Calculations with PBE in ABINIT gave the minimum direct gap and formation energy shown here. The set covers 12 crystals of space group C2/m. The column of mean atomic mass needs no calculation. The formula fixes it.

```
crystal,minimum direct gap (eV),mean atomic mass (u),formation energy (eV/atom)
K4LiAlF8,5.72,24.45,-3.0259
Sc2AlN3,0.99,26.49,-1.6142
TiO2,2.96,26.62,-3.0568
YSc6AlN8,0.21,31.11,-1.7371
Sc6InN7,1.18,34.47,-1.5941
HfTi3O8,1.96,37.51,-3.1128
Li2ScSbS4,1.45,38.60,-1.2215
Zr3GeO8,2.16,39.52,-2.8636
GeSn3O8,0.61,46.40,-1.5354
YTaO4,4.39,55.64,-3.2041
Cs4TlF5,4.62,83.10,-2.4383
Pb5Te2Se3,0.59,152.81,-0.4970
```

Of all entries, K4LiAlF8 shows the largest minimum direct gap, 5.72 eV. At the other end is YSc6AlN8, with 0.21 eV. In most cases, where the formation energy is higher, the minimum direct gap is smaller. The trend fails for Li2ScSbS4 against YSc6AlN8. Formation energy: -1.2215 eV/atom and -1.7371 eV/atom. Minimum direct gap: 1.45 eV and 0.21 eV. The minimum direct gap of Li2ScSbS4 is larger despite the higher formation energy. Group 1: the 3 crystals that contain nitrogen, mean minimum direct gap 0.79 eV. Group 2: all others, mean minimum direct gap 2.72 eV. K4LiAlF8 and TiO2 have nearly the same formation energy, -3.0259 eV/atom and -3.0568 eV/atom. Their minimum direct gap differs clearly: 5.72 eV against 2.96 eV.